### The maximum atomic spin moment and band gap of crystals that contain selenium

The table covers 7 crystals that contain selenium. For each one it lists the maximum atomic spin moment and band gap, as calculated in VASP with PBE+U. The structures used here had already been relaxed with another method, PBEsol.

| crystal | max. spin moment of an atom (μB) | band gap (eV) |
|---|---|---|
| TaVSe5 (C2/m) | 1.82 | 0.0 |
| Mn2SeO (R-3m) | 4.54 | 0.0 |
| Cr2SeO (R-3m) | 3.86 | 0.0 |
| Cr2CdSe4 (spinel) | 3.23 | 0.6 |
| MgCr4CdSe8 (F-43m) | 3.23 | 0.7 |
| Gd2SeO2 (P-3m1) | 6.84 | 2.0 |
| VSe (Cmcm) | 2.60 | 2.1 |

For this set of crystals, band gap and maximum atomic spin moment appear to be unrelated.